Below are 6 crystals that contain bromine. The columns give their mean nearest-neighbour distance, minimum direct gap, density and elastic constant C12. These values come from PBE+D3 calculations in SIESTA.

```
crystal     structure  mean nearest-neighbour distance (Å)  minimum direct gap (eV)  density (g/cm³)  C12 (GPa)
Sb2IBrO2         P4mm                                2.622                    1.496              6.0      50.83
CuBr      zinc blende                                2.456                    0.958              5.2      48.55
Bi2IBrO2         P4mm                                2.690                    1.848              7.8      47.49
NaAgBrCl          R3m                                2.835                    2.560              4.3      24.02
Na6CdBr8        Fm-3m                                2.902                    3.451              3.5       8.10
Mg2PBr            R3m                                2.512                    0.490              2.4      37.88
```

The mean nearest-neighbour distance mostly falls as the elastic constant C12 grows. A few crystals may break this pattern. Sb2IBrO2 and CuBr go against this tendency. Sb2IBrO2 has the higher elastic constant C12, 50.83 GPa against 48.55 GPa. Yet its mean nearest-neighbour distance is larger, 2.622 Å against 2.456 Å. The highest elastic constant C12 belongs to Sb2IBrO2, with 50.83 GPa. The lowest belongs to Na6CdBr8, with 8.10 GPa.